For 10 point defects in crystals that contain sulfur we computed the maximum gap near the Fermi level and outward shift of the neighbours with PBE in VASP 6.6.1, and the results are collected in the table.

| crystal | crystal structure | defect | max. gap near the Fermi level (eV) | mean outward shift of neighbours (Å) |
|---|---|---|---|---|
| MgZn2SeS2 | P3m1 | Se-on-S antisite (next to 3 Mg and 1 Zn), cell of 24 atoms | 1.70 | 0.08 |
| AgGaS2 | I-42d | Ag vacancy, cell of 31 atoms | 1.16 | −0.12 |
| Cd4HgS5 | R3m | S vacancy (site 1 of 5), cell of 29 atoms | 0.79 | −0.26 |
| In2CdS4 | spinel | S vacancy, cell of 27 atoms | 0.61 | −0.23 |
| Li8SeS3 | Pm-3m | S vacancy, cell of 47 atoms | 1.80 | 0.02 |
| TaCu3S4 | P-43m | S-on-Cu antisite, cell of 32 atoms | 1.42 | 0.32 |
| ZnS | P6_3mc | S vacancy (site 1 of 3), cell of 35 atoms | 1.84 | −0.16 |
| ZnBeS2 | P3m1 | Be-on-Zn antisite, −3% biaxial strain in the (0001) plane, cell of 36 atoms | 2.92 | −0.17 |
| Cd8Te6SeS | Pmm2 | Te vacancy (site 1 of 3), cell of 31 atoms | 0.70 | −0.12 |
| ZnCdHgS3 | P3m1 | Hg-on-Zn antisite, +2% biaxial strain in the (0001) plane, cell of 24 atoms | 0.34 | 0.16 |

In the outward shift of the neighbours column the two ends are the S-on-Cu antisite in TaCu3S4 and the S vacancy in Cd4HgS5: the S-on-Cu antisite in TaCu3S4 has the largest outward shift of the neighbours with 0.32 Å, and the S vacancy in Cd4HgS5 the smallest outward shift of the neighbours with −0.26 Å. The outward shift of the neighbours does not follow the maximum gap near the Fermi level in any clear way across these crystals.